Results for crystals of two elements: minimum direct gaps

For 8 crystals of two elements, the minimum direct gaps were calculated with LDA using SIESTA. The results are collected in the following table. Structural relaxation had been performed separately, with r2SCAN+D3(BJ), before the values reported here were computed. Unlike the other columns, the mean atomic mass is derived from the formula alone and not from the calculations.

```
crystal  structure  minimum direct gap (eV)  mean atomic mass (u)
BiI           C2/m                     0.64                167.94
GaTe          C2/m                     0.94                 98.66
ZrS2     CdI2 type                     1.35                 51.78
V2O5        P2_1/m                     1.75                 25.98
GaS           C2/m                     1.77                 50.89
RuO4          C2/c                     2.37                 33.01
C5F4        P2_1/c                     2.94                 15.12
HC            Pbca                     4.41                  6.51
```

In general, the mean atomic mass is lower where the minimum direct gap is larger. The trend does not hold for all pairs. The minimum direct gap of GaS is larger than that of V2O5 (1.77 eV against 1.75 eV), but its mean atomic mass is higher (50.89 u against 25.98 u). The minimum direct gap ranges from 0.64 eV for BiI to 4.41 eV for HC.